For 15 crystals of two elements, we calculated the volume per atom and density with PBE+SOC in VASP, and the results are collected in the table below. Only the mean atomic mass is derived from the formula, not from the calculations.

```
crystal    structure  volume per atom (Å³)  density (g/cm³)  mean atomic mass (u)
HgTe     zinc blende                  36.8              7.4                   164
NbIr          P4/mmm                  16.1             14.7                   143
TaN        NiAs type                  10.9             14.8                    97
Cu3Au     Cu3Au type                  13.3             12.1                    97
HfC        rock salt                  12.5             12.6                    95
InAs       rock salt                  23.8              6.6                    95
NiSb       rock salt                  18.3              8.2                    90
BaS        rock salt                  33.6              4.2                    85
KI         rock salt                  46.0              3.0                    83
TiPd          P4/mmm                  15.6              8.2                    77
AgCl       rock salt                  22.0              5.4                    72
CsH         P6_3/mmc                  39.2              2.8                    67
InF      zinc blende                  27.1              4.1                    67
PdB2          P6/mmm                   9.6              7.4                    43
ZrO2        P4_2/nmc                  11.5              5.9                    41
```

Crystals with a larger volume per atom tend to have a lower density. One departure from this trend involves NbIr and PdB2: although the volume per atom of NbIr is larger (16.1 Å³ versus 9.6 Å³), its density, 14.7 g/cm³, is higher than that of PdB2, 7.4 g/cm³.

Although NbIr has the larger volume per atom, it is the denser of the two because its atoms are heavier on average (143 u against 43 u for PdB2). Density is the mean atomic mass divided by the volume per atom, so the higher mean mass outweighs the larger volume. Among the crystals listed, the largest volume per atom is found for KI, at 46.0 Å³, while PdB2 has the smallest, at 9.6 Å³.